Elastic constant C11 and minimum optical phonon frequency calculated for crystals that contain tin

Calculations with PBE+D3(BJ), run in CP2K 2026.2, gave the elastic constant C11 and minimum optical phonon frequency of 9 crystals that contain tin, which are listed in the table.

| crystal | structure | C11 (GPa) | min. optical phonon at Γ (cm⁻¹) |
|---|---|---|---|
| RbSnIBr2 | P4/mmm | 49.8 | -30.8 |
| Sn2SeS3 | P3m1 | 119.1 | 32.4 |
| CdSnBiP | R3m | 77.1 | 34.8 |
| CdSnSbP | R3m | 84.0 | 40.2 |
| GeSnP2 | R3m | 94.2 | 53.3 |
| Sn2P | I4_1/amd | 133.7 | 55.8 |
| GeSn2C | P-4m2 | 121.3 | 71.3 |
| SnO2 | rutile | 191.4 | 74.9 |
| ZnSnO3 | R32 | 251.4 | 90.6 |

Of the crystals in the table, ZnSnO3 had the highest elastic constant C11, at 251.4 GPa, and RbSnIBr2 the lowest elastic constant C11, at 49.8 GPa. The minimum optical phonon frequency and the elastic constant C11 mostly rose together: crystals with a higher minimum optical phonon frequency generally showed a higher elastic constant C11. CdSnSbP did not follow this tendency. Its minimum optical phonon frequency was higher than that of Sn2SeS3 (40.2 cm⁻¹ against 32.4 cm⁻¹), yet its elastic constant C11 was lower, at 84.0 GPa against 119.1 GPa. Where the table showed a negative phonon frequency, this represented an imaginary mode, and the structure in question was recorded as not stable in this form.